For 12 crystals of space group Cm I calculated band gaps with PBE. The runs were done in CP2K 2026.2, and the results are in the table. Before these calculations, all crystal structures were relaxed with r2SCAN. The mean atomic mass is not a calculated result. It follows directly from the formula.

```
crystal	band gap (eV)	mean atomic mass (u)
W2MoC3	0.000	83
YGaIn2N4	0.493	56
ZrNb2MoN4	0.000	54
ZrTi2NbSi8	0.000	42
MgCd4Te4S	0.836	102
ZnCdHgTe3	0.224	127
ZrHf2TiO8	2.905	52
La5LuO9	3.890	68
Al2GaInSe6	1.334	71
Zr3Hf3N4O6	2.779	60
GaInP2	0.560	62
AlInO3	1.788	38
```

Knowing the band gap of a crystal here tells you little about its mean atomic mass. Mean band gap: 2.841 eV for the 4 crystals that contain oxygen, 0.431 eV for the remaining ones.